# Calculated shear modulus, transverse speed of sound, volume per atom and elastic constant C44 of crystals that contain lutetium

For 15 crystals that contain lutetium, the shear modulus, transverse speed of sound, volume per atom and elastic constant C44 were calculated with PET-MAD-S 1.6, using UPET, and the results are collected in the table.

| crystal | structure | shear modulus (GPa) | transverse speed of sound (km/s) | volume per atom (Å³) | C44 (GPa) |
|---|---|---|---|---|---|
| Lu4Bi3P | Pm-3m | 38.4 | 1.9 | 27.10 | 25 |
| Lu4Sb3P | Pm-3m | 55.6 | 2.5 | 25.84 | 42 |
| LuHg | CsCl type | 30.4 | 1.5 | 23.70 | 44 |
| LiLu | CsCl type | 21.9 | 1.8 | 22.45 | 26 |
| NaLuSeS | I4_1md | 39.2 | 2.6 | 22.41 | 32 |
| LuAg | CsCl type | 30.6 | 1.7 | 21.84 | 40 |
| LuYMgOs | F-43m | 29.0 | 1.8 | 21.32 | 26 |
| LuAu | CsCl type | 30.7 | 1.5 | 21.31 | 34 |
| LuCdGe | P6_3mc | 30.2 | 1.8 | 20.64 | 51 |
| LuAl2GaS6 | R3 | 33.9 | 2.8 | 19.08 | 35 |
| Lu2ScGa9 | P-3m1 | 53.0 | 2.6 | 17.63 | 53 |
| LuRu3Si2 | P6/mmm | 101.5 | 3.3 | 15.51 | 118 |
| LaLuV2O8 | I-4m2 | 39.2 | 2.7 | 13.95 | 40 |
| LuN | rock salt | 151.3 | 3.6 | 13.09 | 147 |
| LuH2 | fluorite | 88.4 | 3.0 | 10.28 | 96 |

The transverse speed of sound and the shear modulus move mostly in the same direction: a higher transverse speed of sound usually goes with a higher shear modulus. Compare LuAl2GaS6 with Lu4Sb3P: although LuAl2GaS6 has the higher transverse speed of sound, 2.8 km/s as opposed to 2.5 km/s, its shear modulus (33.9 GPa) is lower than that of Lu4Sb3P (55.6 GPa). Of all crystals in the table, LuN has the highest shear modulus, at 151.3 GPa, and LiLu the lowest, at 21.9 GPa.